## Crystals of space group R3m: band gaps

Using GPAW 26.7.0 with MS2, the band gaps were calculated for 8 crystals of space group R3m, and the results are collected in the table below. A separate method, PBE, was used to relax the crystal structures before these calculations were made. The column with the mean atomic mass follows from the formula alone and is not a calculated result.

```
crystal     band gap (eV)  mean atomic mass (u)
ZnCd3TeSe3          0.813                    96
Y2Ni3SbCl           0.000                    73
LiGaSe2             0.336                    59
Ni2PBr              0.000                    57
LaScSb2O6           3.530                    52
Si3Sn               0.567                    51
InAlN2              0.803                    42
AlGaPN              0.000                    35
```

In this table, there is no clear relation between the mean atomic mass and the band gap.